# Films that contain magnesium: mean nearest-neighbour distance and band gap

Here we collect 9 films that contain magnesium together with their mean nearest-neighbour distance and band gap. Every value was calculated with r2SCAN, using VASP.

| crystal | crystal structure | film | mean nearest-neighbour distance (Å) | band gap (eV) |
|---|---|---|---|---|
| Mg2Sc(10-10) | P6_3/mmc | 5.5 Å | 3.11 | 0.000 |
| MgCuSb(110) | half-Heusler | 6.5 Å | 2.60 | 0.000 |
| MgTaN2(110) | P4/mmm | 6.5 Å | 2.11 | 0.000 |
| MgAlB4(100) | Immm | 7.6 Å | 1.92 | 0.000 |
| MgGeO2(001) | Pnma | 10.1 Å | 1.89 | 2.070 |
| Sr2MgWO6(100) | I4/m | 11.0 Å | 2.01 | 2.166 |
| MgGeO3(001) | Pnma | 5.0 Å | 1.86 | 2.835 |
| MgSe(001) | rock salt | 5.4 Å | 2.63 | 3.066 |
| MgS(001) | rock salt | 12.9 Å | 2.56 | 3.400 |

The mean nearest-neighbour distance and the band gap do not appear to be related in any clear way here.